The density of states near the Fermi level and substitution energy in this table come from PBEsol calculations in VASP and cover 6 copper-doped crystals that contain oxygen.

```
crystal,crystal structure,defect,DOS within 0.4 eV of the Fermi level (states/eV per atom),substitution energy (eV)
Ag5Pb2O6,P-31m,"Cu-doped, cell of 26 atoms",0.143,-0.273
Cr2NiO4,spinel,"Cu-doped, cell of 28 atoms",0.494,-0.228
Pt2PbO4,P-1,"Cu-doped, cell of 28 atoms",0.351,0.162
Ti2MnFeO6,R3,"Cu-doped, cell of 40 atoms",0.339,1.240
CoNiO2,R-3m,"Cu-doped, cell of 28 atoms",0.747,1.689
LiCo2O4,Imma,"Cu-doped, cell of 28 atoms",0.653,2.046
```

On the whole, density of states near the Fermi level rises with substitution energy in this table, with some exceptions. One exception is Cu-doped Ti2MnFeO6: its substitution energy is higher than that of Cu-doped Cr2NiO4 (1.240 eV against -0.228 eV), yet its density of states near the Fermi level is lower (0.339 states/eV per atom against 0.494 states/eV per atom). The defect energies assume neutral defects and atoms taken from or given to the pure elements.